## Calculated density, lattice parameter c and mean nearest-neighbour distance of crystals of the WC type that contain ruthenium

Using UPET with PET-MAD-S 1.6, we obtained the density, lattice parameter c and mean nearest-neighbour distance of 8 crystals of the WC type that contain ruthenium, listed below. The mean atomic mass is set by the formula, not by the calculations.

```
crystal  density (g/cm³)  c (Å)  mean nearest-neighbour distance (Å)  mean atomic mass (u)
MgRu                6.92  4.393                                2.731                 62.69
AlRu                7.64  3.899                                2.559                 64.03
TiRu                8.22  3.866                                2.594                 74.47
CuRu               10.68  4.337                                2.611                 82.31
RhRu               12.46  4.325                                2.663                101.99
AuRu               16.07  4.583                                2.786                149.02
PtRu               17.11  4.415                                2.716                148.07
IrRu               17.47  4.348                                2.682                146.64
```

At the two ends of the mean nearest-neighbour distance range sit AuRu, with 2.786 Å, and AlRu, with 2.559 Å. The lattice parameter c and the mean nearest-neighbour distance broadly rise together: where the lattice parameter c is larger, the mean nearest-neighbour distance is mostly larger. The trend does not hold for AlRu and TiRu. Although AlRu has the larger lattice parameter c (3.899 Å versus 3.866 Å), its mean nearest-neighbour distance of 2.559 Å is smaller than the 2.594 Å of TiRu.